Germanium-doped crystals and their maximum gap near the Fermi level and maximum atomic spin moment

Below are the maximum gap near the Fermi level and maximum atomic spin moment of 6 germanium-doped crystals. All values were calculated with HSE06 using VASP. All geometries come from an earlier relaxation with r2SCAN.

| crystal | crystal structure | defect | max. gap near the Fermi level (eV) | max. spin moment of an atom (μB) |
|---|---|---|---|---|
| MgSe | wurtzite | Ge-doped, cell of 48 atoms | 0.9 | 0.59 |
| In2Si2O7 | C2/m | Ge-doped, cell of 33 atoms | 2.6 | 0.39 |
| PtS | P4_2/mmc | Ge-doped, cell of 32 atoms | 0.6 | 0.27 |
| CaTaAlO5 | C2/c | Ge-doped, cell of 32 atoms | 5.0 | 0.25 |
| CdSiAs2 | I-42d | Ge-doped, cell of 32 atoms | 0.7 | 0.25 |
| AlAs | wurtzite | Ge-doped, cell of 36 atoms | 0.9 | 0.14 |

Across these crystals, the maximum gap near the Fermi level does not follow the maximum atomic spin moment in any obvious direction.